## Sheets that contain phosphorus: layer spacing and mean nearest-neighbour distance from calculations

Each row is one of 8 sheets that contain phosphorus, and the columns give the layer spacing and mean nearest-neighbour distance. The numbers are calculated, using PBE+D3(BJ) as implemented in VASP.

| crystal | form | layer spacing (Å) | mean nearest-neighbour distance (Å) |
|---|---|---|---|
| TaPC2 | 2 layers | 12.5619 | 1.95 |
| GaSb2AsP2 | 2 layers | 10.1728 | 2.48 |
| ScNbPS2 | 2 layers | 8.7763 | 2.48 |
| Zn2PI | 4 layers | 7.1149 | 2.40 |
| CuSbPCl | 4 layers | 6.9324 | 2.52 |
| Ni3P3TeCl3 | 2 layers | 6.5913 | 2.25 |
| TiPI | 2 layers | 6.0545 | 2.56 |
| AsPO4 | 2 layers | 4.1476 | 1.59 |

The layer spacing is largest for TaPC2 (12.5619 Å) and smallest for AsPO4 (4.1476 Å). Knowing the layer spacing of a crystal here doesn't let you guess its mean nearest-neighbour distance. There is no clear pattern between them.